# Crystals of two elements: maximum atomic spin moment, degree of spin polarisation near the Fermi level and Fermi velocity

The values below are calculated, not measured. They give the maximum atomic spin moment, degree of spin polarisation near the Fermi level and Fermi velocity of 18 crystals of two elements, from r2SCAN runs in the unnamed code. Before these calculations, all structures had been relaxed with PBEsol.

| crystal | max. spin moment of an atom (μB) | degree of spin polarisation (%) | mean Fermi velocity (×10⁵ m/s) |
|---|---|---|---|
| CoCu (WC type) | 1.92 | 47.15 | 5.19 |
| Fe3Sn (Fm-3m) | 2.77 | 57.15 | 3.54 |
| FeO (rock salt) | 3.51 | 99.91 | 3.46 |
| CoPd (WC type) | 2.15 | 72.19 | 3.82 |
| CoRh (R-3m) | 2.05 | 23.89 | 3.52 |
| FePd (C2/m) | 3.14 | 59.49 | 4.22 |
| CoCu2 (I4/mmm) | 1.89 | 59.03 | 4.12 |
| FeNi (C2/m) | 2.87 | 64.59 | 3.48 |
| Ti3Sn (Fm-3m) | 1.25 | 28.49 | 2.69 |
| CoW (WC type) | 1.06 | 19.71 | 3.80 |
| GdS (rock salt) | 6.95 | 19.40 | 7.64 |
| FeNi3 (I4/mmm) | 3.08 | 67.78 | 2.81 |
| Fe2Si (I4/mmm) | 1.81 | 27.40 | 3.46 |
| FeCo3 (P4/mmm) | 2.82 | 65.08 | 4.31 |
| FeCo3 (P-6m2) | 2.74 | 71.37 | 2.89 |
| CoPt (P4/mmm) | 2.17 | 60.42 | 4.59 |
| CoPt (R-3m) | 2.07 | 62.24 | 4.50 |
| TiAu (Pmma) | 0.82 | 32.25 | 3.66 |

The Fermi velocity is highest for GdS (7.64 ×10⁵ m/s) and lowest for Ti3Sn (2.69 ×10⁵ m/s). For these crystals, the Fermi velocity and the degree of spin polarisation near the Fermi level do not seem to be related.